**Calculated volume per atom, density and formation energy of crystals that contain zirconium**

Listed below are 8 crystals that contain zirconium together with their volume per atom, density and formation energy. Each value comes from a calculation with MACE-MPA-0+D3(BJ) in MACE.

| crystal | volume per atom (Å³) | density (g/cm³) | formation energy (eV/atom) |
|---|---|---|---|
| ZrO2 (fluorite) | 11.25 | 6.06 | -3.531 |
| ZrHf2TiO8 (Pmmm) | 12.21 | 7.07 | -3.535 |
| KLaZrSnO6 (P-42_1m) | 13.66 | 5.88 | -2.872 |
| Ba2ZrTiO6 (Amm2) | 13.98 | 6.05 | -3.379 |
| SrZrO3 (I4/mcm) | 14.16 | 5.32 | -3.482 |
| ZrTi3S5O3 (Amm2) | 16.96 | 3.62 | -1.951 |
| ZrTi3S6O2 (Amm2) | 17.30 | 3.67 | -1.758 |
| ZrHfSe4 (P-4m2) | 23.13 | 7.01 | -1.081 |

In most cases, a larger volume per atom goes together with a higher formation energy. One exception: SrZrO3 has a larger volume per atom than KLaZrSnO6 (14.16 Å³ against 13.66 Å³), while the formation energy of SrZrO3 is lower (-3.482 eV/atom against -2.872 eV/atom). At the upper end of the volume per atom values is ZrHfSe4, with 23.13 Å³. At the lower end is ZrO2, with 11.25 Å³.